We calculated the volume per atom and density of 6 crystals of space group P-3m1. The method was PBEsol. The calculations ran in GPAW. Unlike the other values, the mean atomic mass is fixed by the formula.

\begin{tabular}{lrrr}
\hline
crystal & mean atomic mass (u) & volume per atom (Å³) & density (g/cm³) \\
\hline
InTl2Bi3 & 192 & 29.205 & 10.9 \\
Cd5PbSe6 & 104 & 23.082 & 7.5 \\
Hf3Fe6Sn2C & 93 & 13.417 & 11.6 \\
Hf2NbN3 & 82 & 11.114 & 12.2 \\
Al6Cu2Pt & 54 & 16.244 & 5.5 \\
NbCrSi4N6 & 28 & 8.980 & 5.3 \\
\hline
\end{tabular}

The largest volume per atom in the table belongs to InTl2Bi3, at 29.205 Å³. The smallest belongs to NbCrSi4N6, at 8.980 Å³. As a rule, a higher mean atomic mass goes with a larger volume per atom in this table. The tendency does not hold for Hf3Fe6Sn2C and Al6Cu2Pt. The mean atomic mass of Hf3Fe6Sn2C is 93 u, that of Al6Cu2Pt is 54 u. The volume per atom of Hf3Fe6Sn2C is 13.417 Å³, that of Al6Cu2Pt is 16.244 Å³, so it is smaller for Hf3Fe6Sn2C.